### Gap between filled and empty levels and maximum atomic spin moment of point defects in crystals that contain boron

Calculated values of the gap between filled and empty levels and maximum atomic spin moment are reported for 12 point defects in crystals that contain boron. All calculations were performed with GPAW at the HSE06@PBE level. Structural relaxation was performed separately, using PBEsol, before the properties were computed.

```
crystal,crystal structure,defect,gap between filled and empty levels (eV),max. spin moment of an atom (μB)
BPO4,I-4,"B vacancy, cell of 29 atoms",1.5,0.364
KBe2BO3F2,R32,"As-doped, cell of 36 atoms",2.0,0.302
SrB4S7,Pmn2_1,3.57% As,1.5,0.282
K3Na3B2S6,P-1,"Sb-doped, cell of 28 atoms",1.2,0.274
CsBC7,Amm2,"B vacancy, cell of 35 atoms",1.3,0.208
BN,–,"Sn-doped, sheet, cell of 32 atoms",1.5,0.192
LaB2ClO4,P-1,"F-doped, cell of 32 atoms",3.3,0.151
RbBF4,Cmcm,"F vacancy (site 2 of 2), cell of 35 atoms",2.8,0.128
LiBO2,I-42d,12.5% Zn,0.8,0.120
BaB2S4,Cc,"B-on-S antisite (site 1 of 4), cell of 28 atoms",1.2,0.106
CaB2H8,P4_2/m,12.5% Zn,1.1,0.106
B2O3,P3_121,"B interstitial, cell of 46 atoms",2.3,0.104
```

The gaps between filled and empty levels are not ordered in any evident manner by the maximum atomic spin moments. CaB2H8 with 12.5% Zn and the B interstitial in B2O3 have nearly the same maximum atomic spin moment (0.106 μB and 0.104 μB) but clearly different gaps between filled and empty levels (1.1 eV and 2.3 eV).